I ran r2SCAN calculations in GPAW for 8 sheets that contain selenium and collected their minimum direct gap and electron affinity in the table below. Structure relaxation was done earlier, with PBEsol.

```
crystal  minimum direct gap (eV)  electron affinity (eV)
WSe2                         1.8                   3.466
Sn2SeS                       1.3                   3.149
PtSnSe4                      1.5                   4.679
Hf2SeS3                      1.2                   5.115
Ti2SeS3                      0.7                   5.851
Zr2SeS3                      1.1                   5.301
MoSe2                        1.7                   3.846
HfSe2                        1.8                   4.945
```

Of all entries, Ti2SeS3 comes out with the largest electron affinity (5.851 eV). The smallest electron affinity is that of Sn2SeS, at 3.149 eV. On the whole, the minimum direct gap is smaller where the electron affinity is larger. I note HfSe2 against Sn2SeS as an exception: the electron affinity is 4.945 eV vs. 3.149 eV, so the electron affinity of HfSe2 is larger, while its minimum direct gap, 1.8 eV, is larger than the 1.3 eV I get for Sn2SeS.